Surface energy and mean nearest-neighbour distance of films that contain nickel

Each row is one of 13 films that contain nickel, and the columns give its surface energy and mean nearest-neighbour distance as calculated with SevenNet-l3i5 using SevenNet.

```
crystal	crystal structure	film	surface energy (J/m²)	mean nearest-neighbour distance (Å)
NiGe(010)	Pnma	5.2 Å	1.2	2.310
NiPtSi2(010)	Pmc2_1	11.5 Å	1.8	2.307
NiPt2(0001)	CdI2 type	19.4 Å	1.1	2.614
Al2NiPt(110)	P4/mmm	8.4 Å	1.3	2.502
Ni2Mo(001)	Immm	11.4 Å	2.6	2.526
Zr2HfAl3Ni3(010)	Amm2	11.8 Å	1.7	2.534
Co2NiSi6(100)	Immm	7.5 Å	1.5	2.309
CoNiPt(100)	Imm2	6.6 Å	2.5	2.384
NiPt(110)	P4/mmm	7.7 Å	1.9	2.615
NiO(110)	rock salt	4.5 Å	2.0	2.041
Ni3Cu2(110)	I4/mmm	5.2 Å	1.8	2.458
Ni2Pt(100)	Immm	4.0 Å	2.2	2.438
Al4Co3Ni2Ru3(100)	P2/m	6.1 Å	2.3	2.431
```

Among these crystals, NiPt2(0001) has the lowest surface energy (1.1 J/m²) and Ni2Mo(001) the highest (2.6 J/m²). Compare the mean nearest-neighbour distance and surface energy columns: no clear pattern links them. For Ni2Mo(001) the mean nearest-neighbour distance is 2.526 Å and the surface energy 2.6 J/m². For Zr2HfAl3Ni3(010) these are 2.534 Å and 1.7 J/m²: nearly the same mean nearest-neighbour distance, clearly different surface energy.